## Crystals that contain silver: elastic constant C12, elastic constant C11 and formation energy

Listed here are 10 crystals that contain silver with their elastic constant C12, elastic constant C11 and formation energy, calculated at the MACE-MPA-0 level using MACE.

| crystal | C12 (GPa) | C11 (GPa) | formation energy (eV/atom) |
|---|---|---|---|
| AgW3 (R-3m) | 170 | 376.26 | 0.474 |
| Co2AgMo (P4/mmm) | 98 | 250.17 | 0.459 |
| Al6Ni3Ag (P-3m1) | 83 | 215.04 | -0.417 |
| TiCu2AgMo (I4mm) | 113 | 195.25 | 0.158 |
| InAg5SbO6 (P312) | 83 | 151.29 | -0.857 |
| Co3Ag3Sn2 (R3m) | 113 | 129.47 | 0.250 |
| TiAg3 (P4/mmm) | 54 | 127.97 | 0.034 |
| Y4GaAgHg2 (R-3m) | 46 | 101.51 | -0.490 |
| InCuAgAu (F-43m) | 104 | 91.64 | -0.007 |
| La2AgAu4Pb (R-3m) | 60 | 86.65 | -0.633 |

Crystals with a higher formation energy mostly have a higher elastic constant C12 as well. Compared with InAg5SbO6, TiAg3 has a higher formation energy, 0.034 eV/atom against -0.857 eV/atom. Its elastic constant C12, however, is lower: 54 GPa for TiAg3 and 83 GPa for InAg5SbO6. The formation energy ranges from -0.857 eV/atom for InAg5SbO6 to 0.474 eV/atom for AgW3.